Crystals that contain magnesium: transverse speed of sound, refractive index and band gap

Calculations with r2SCAN in the unnamed plane-wave code gave transverse speed of sound, refractive index and band gap for 13 crystals that contain magnesium. The results are listed below.

| crystal | transverse speed of sound (km/s) | long-wavelength refractive index | band gap (eV) |
|---|---|---|---|
| NaMgF3 (Pnma) | 3.9 | 1.4 | 8.04 |
| MgSc2HfO6 (R3) | 3.9 | 2.0 | 5.13 |
| MgGeO3 (R-3) | 4.7 | 1.8 | 4.86 |
| MgNb2O6 (C2/m) | 3.3 | 2.0 | 4.39 |
| MgO (wurtzite) | 4.1 | 1.7 | 4.22 |
| Mg4SiSnO8 (F-43m) | 4.5 | 1.8 | 3.96 |
| CaMg2Hg3O6 (C2/m) | 1.8 | 2.1 | 2.56 |
| MgSe (rock salt) | 3.3 | 2.4 | 2.48 |
| MgGa2TeSe3 (P1) | 2.1 | 2.5 | 2.19 |
| Mg2GaAgSe4 (I-42m) | 2.0 | 2.4 | 2.00 |
| Ca2Mg4Te3S3 (C2/m) | 2.8 | 2.4 | 1.94 |
| MgSiAs2 (I-42d) | 3.0 | 2.9 | 1.53 |
| MgTe (NiAs type) | 2.2 | 2.8 | 1.40 |

Crystals with a higher transverse speed of sound mostly have a lower refractive index. Compare MgSiAs2 and CaMg2Hg3O6. For MgSiAs2, the transverse speed of sound is 3.0 km/s, for CaMg2Hg3O6 it is 1.8 km/s. So the transverse speed of sound of MgSiAs2 is higher. But the refractive index of MgSiAs2, 2.9, is higher than that of CaMg2Hg3O6, 2.1. The mean transverse speed of sound is 2.4 km/s for the 3 crystals that contain tellurium. It is 3.4 km/s for the rest.